Computed outward shift of the neighbours and maximum shift of a host atom of selected point defects in crystals that contain carbon

The data set contains 12 point defects in crystals that contain carbon. For each, the outward shift of the neighbours and maximum shift of a host atom were calculated with PET-OMat-S, using UPET.

| crystal | crystal structure | defect | mean outward shift of neighbours (Å) | max. shift of a host atom (Å) |
|---|---|---|---|---|
| Si3C | R3m | Si vacancy (next to 3 C), cell of 27 atoms | 0.01 | 2.12 |
| Ge7C | C2/m | C vacancy, cell of 31 atoms | -0.23 | 1.67 |
| YbC6 | P6_3/mmc | C vacancy, cell of 55 atoms | 0.08 | 1.10 |
| SiC | R3m | Si vacancy (site 4 of 5), cell of 39 atoms | 0.20 | 0.21 |
| Hf2MoSiC4 | P3m1 | Si-on-Mo antisite, cell of 32 atoms | -0.09 | 0.13 |
| Zr8C3N5 | Cm | N vacancy (site 5 of 5), cell of 31 atoms | 0.07 | 0.11 |
| Hf4C3N | Pm-3m | C vacancy, cell of 31 atoms | 0.08 | 0.09 |
| YB2C2 | P4/mbm | Y vacancy, cell of 29 atoms | 0.02 | 0.08 |
| Ti3CN2 | P-3m1 | Ti vacancy (next to 6 N), cell of 23 atoms | 0.07 | 0.07 |
| NbMoCN | P3m1 | Nb-on-Mo antisite, cell of 36 atoms | 0.03 | 0.04 |
| Zr4CN3 | C2/m | C-on-N antisite (site 2 of 2), cell of 32 atoms | 0.00 | 0.02 |
| Ti4C3N | R-3m | N-on-C antisite (site 2 of 2), cell of 32 atoms | 0.00 | 0.01 |

Of the crystals listed, the Si vacancy in SiC has the largest outward shift of the neighbours (0.20 Å) and the C vacancy in Ge7C the smallest (-0.23 Å). These data do not suggest a clear dependence of the maximum shift of a host atom on the outward shift of the neighbours.